All values in the table below are results of calculations with SevenNet-0 in SevenNet. They give the mean nearest-neighbour distance, bulk modulus and shear modulus of 11 crystals of three elements.

| crystal | structure | mean nearest-neighbour distance (Å) | bulk modulus (GPa) | shear modulus (GPa) |
|---|---|---|---|---|
| Cd2TeSe | R3m | 2.74 | 35.9 | 10 |
| YMn2O4 | C2/c | 2.05 | 110.3 | 43 |
| MgCoO3 | R-3 | 1.89 | 120.0 | 46 |
| FeCoNi | P3m1 | 2.45 | 131.7 | 45 |
| NiPdSi2 | P2_1/m | 2.36 | 156.1 | 36 |
| Mn5Pd3Pt2 | P2/m | 2.69 | 156.3 | 36 |
| Fe2Ni5Pd | Pmmm | 2.49 | 165.5 | 53 |
| TaZn2N3 | C2/m | 2.13 | 191.3 | 52 |
| Zr2CO | Fd-3m | 2.31 | 192.5 | 79 |
| NiCu3Pt2 | Cm | 2.54 | 197.5 | 56 |
| Ge2SiN4 | Cc | 1.79 | 203.8 | 105 |

A higher shear modulus goes, as a rule, with a higher bulk modulus. The tendency does not hold for MgCoO3 and Mn5Pd3Pt2. With a shear modulus of 46 GPa, MgCoO3 exceeds Mn5Pd3Pt2 (36 GPa), but the bulk modulus of MgCoO3, 120.0 GPa, is lower than that of Mn5Pd3Pt2, 156.3 GPa.